# Density of states near the Fermi level and volume per atom for a set of elemental crystals

Listed below are 14 elemental crystals with their density of states near the Fermi level and volume per atom. These are calculated values, obtained with rSCAN in VASP 6.6.1.

```
crystal     DOS within 0.2 eV of the Fermi level (states/eV per atom)  volume per atom (Å³)
Zn (I-43d)                                                      0.310                15.307
Bi (R-3m)                                                       0.078                36.891
Nb (bcc)                                                        1.488                18.232
Ni (fcc)                                                        1.288                10.491
Cd (hcp)                                                        0.216                21.663
Sn (I-43d)                                                      0.564                27.757
Al (bcc)                                                        0.385                16.238
Ac (fcc)                                                        1.879                46.284
In (I-43d)                                                      0.483                26.578
In (bcc)                                                        0.442                26.490
Ti (bcc)                                                        2.202                17.087
Pt (bcc)                                                        0.915                15.513
Li (bcc)                                                        0.444                21.126
Fe (bcc)                                                        0.761                11.647
```

The density of states near the Fermi level does not follow the volume per atom in any clear way here. Of the crystals in the table, Ac has the largest volume per atom, at 46.284 Å³, and Ni has the smallest volume per atom, at 10.491 Å³.